MACE-MPA-0+D3(BJ) calculations in MACE give the mean nearest-neighbour distance and surface energy shown below for 16 films with (10-10) faces.

```
crystal             crystal structure    film  mean nearest-neighbour distance (Å)  surface energy (J/m²)
CsICl2(10-10)                    R-3m   7.2 Å                                 2.81                    0.2
Zn2CdSe3(10-10)                P6_3mc   3.5 Å                                 2.44                    0.4
GaSb(10-10)                  wurtzite  15.2 Å                                 2.63                    0.6
Si3Ge6SnPb2(10-10)               P31m   6.2 Å                                 2.47                    0.6
InP(10-10)                   wurtzite  10.9 Å                                 2.53                    0.7
BaNaP(10-10)                    P-62m   6.8 Å                                 2.97                    0.8
AlInCu2O4(10-10)                P-3m1   8.0 Å                                 1.89                    0.9
YAuO2(10-10)                 P6_3/mmc   6.1 Å                                 2.08                    1.0
MgS(10-10)                     P6_3mc  10.5 Å                                 2.37                    1.1
InCuO2(10-10)                    R-3m   3.8 Å                                 1.93                    1.2
ScInO3(10-10)                P6_3/mmc   6.0 Å                                 2.08                    1.3
LaCuO2(10-10)                    R-3m   6.7 Å                                 1.90                    1.4
SiSnC2(10-10)                  P6_3mc   8.7 Å                                 1.93                    1.4
Mg5ZnO6(10-10)                   P31m  14.9 Å                                 1.95                    1.7
CaMgO2(10-10)                    R-3m   3.7 Å                                 2.10                    1.7
MgZnO2(10-10)                    R-3m   5.3 Å                                 1.93                    2.1
```

Crystals whose surface energy is higher tend to have a smaller mean nearest-neighbour distance. An exception: CaMgO2(10-10) has the higher surface energy (1.7 J/m² against 0.9 J/m² for AlInCu2O4(10-10)) but a larger mean nearest-neighbour distance (2.10 Å against 1.89 Å). The 4 crystals that contain magnesium have a mean surface energy of 1.6 J/m², the others one of 0.9 J/m². With 2.1 J/m², MgZnO2(10-10) tops the table in surface energy. At the bottom is CsICl2(10-10), with 0.2 J/m².